# Computed formation energy, volume per atom and density for crystals that contain aluminium

The table lists the formation energy, volume per atom and density of 16 crystals that contain aluminium, calculated with SevenNet-l3i5 in SevenNet 0.13.0.

```
crystal       structure  formation energy (eV/atom)  volume per atom (Å³)  density (g/cm³)
YSc2AlO6          P-6m2                      -3.200                 12.59              4.0
AlGaO3               Cm                      -2.418                 10.30              4.7
AlIn3O6              R3                      -1.884                 11.95              6.5
ScAlN2             Pmm2                      -1.488                 10.09              4.1
Y2ScAlN4         I4/mmm                      -1.387                 12.81              5.0
Al2GaN3            P3m1                      -1.136                 10.99              4.2
Ti2Al5Cu2Rh5       P4mm                      -0.801                 13.94              7.4
AlGaAg2Se4         Ama2                      -0.470                 25.94              5.0
AlGaIn2N4            Cm                      -0.396                 13.48              5.9
Zr6AlSb            C2/m                      -0.350                 21.98              6.6
TaAl2              Cmmm                      -0.318                 16.31              8.0
Al2In4As3P3        P3m1                      -0.314                 26.04              4.4
Al2GaInSbAs3         P1                      -0.313                 26.87              4.5
AlIn4N5             R3m                      -0.159                 15.01              6.2
AlCuRu2           I-4m2                      -0.139                 13.59              8.9
Mg5Al3             Amm2                       0.014                 20.08              2.1
```

The formation energy ranges from -3.200 eV/atom for YSc2AlO6 to 0.014 eV/atom for Mg5Al3. In general, the volume per atom is larger where the formation energy is higher, although the trend is not strict. The tendency does not hold for AlCuRu2 compared with AlGaAg2Se4. Although the formation energy of AlCuRu2 is higher, -0.139 eV/atom as opposed to -0.470 eV/atom, its volume per atom of 13.59 Å³ is smaller than the 25.94 Å³ of AlGaAg2Se4. With formation energy values of -0.318 eV/atom and -0.313 eV/atom, TaAl2 and Al2GaInSbAs3 are close in this respect. Their volume per atom, however, is 16.31 Å³ and 26.87 Å³ respectively.